Gap between filled and empty levels and maximum atomic spin moment for a set of point defects in crystals that contain fluorine

The table lists 7 point defects in crystals that contain fluorine with their gap between filled and empty levels and maximum atomic spin moment. All values were calculated with PBEsol in the unnamed code.

| crystal | crystal structure | defect | gap between filled and empty levels (eV) | max. spin moment of an atom (μB) |
|---|---|---|---|---|
| CoF2 | P4_2/mnm | Fe-doped, −1.6% biaxial strain in the (001) plane, cell of 24 atoms | 0.00 | 3.50 |
| CuGeF6 | P-1 | F vacancy (site 2 of 3), cell of 31 atoms | 0.00 | 0.65 |
| LiAuF6 | R-3 | Ni-doped, cell of 32 atoms | 0.00 | 0.38 |
| RbCOF3 | P2_1/c | N-doped, cell of 24 atoms | 0.63 | 0.36 |
| RbBF4 | Cmcm | Rb vacancy, cell of 35 atoms | 0.00 | 0.08 |
| LiF | rock salt | F vacancy, cell of 53 atoms | 1.53 | 0.02 |
| Rb3KH2F2 | I4/mmm | F vacancy, cell of 31 atoms | 0.55 | 0.02 |

The maximum atomic spin moment and the gap between filled and empty levels tend to move in opposite ways. A larger maximum atomic spin moment usually comes with a smaller gap between filled and empty levels. Compare N-doped RbCOF3 and the Rb vacancy in RbBF4: maximum atomic spin moment 0.36 μB and 0.08 μB, gap between filled and empty levels 0.63 eV and 0.00 eV. Here the crystal with the larger maximum atomic spin moment has the larger gap between filled and empty levels, against the trend.